Table of elastic constant C44, formation energy, elastic constant C12 and Young's modulus for crystals of two elements

Each row is one of 7 crystals of two elements. The columns give the elastic constant C44, formation energy, elastic constant C12 and Young's modulus. These were calculated in VASP with BLYP.

```
crystal  structure  C44 (GPa)  formation energy (eV/atom)  C12 (GPa)  Young's modulus (GPa)
MoB2        P6/mmm        111                     -0.1593     118.88                  377.4
TiAl        P4/mmm         92                     -0.4107      62.24                  150.0
WB2         P6/mmm         89                      0.0552     149.42                  339.9
LaB6         Pm-3m         88                     -0.5626      24.84                  300.2
YB6          Pm-3m         35                     -0.4294      29.89                  201.2
LuB6         Pm-3m         20                     -0.3105      38.38                  160.6
YSe      rock salt         12                     -1.7624      23.58                   71.4
```

Crystals with a higher elastic constant C44 mostly have a higher elastic constant C12. One exception is LaB6. It has a higher elastic constant C44 than LuB6 (88 GPa against 20 GPa), but a lower elastic constant C12 (24.84 GPa against 38.38 GPa).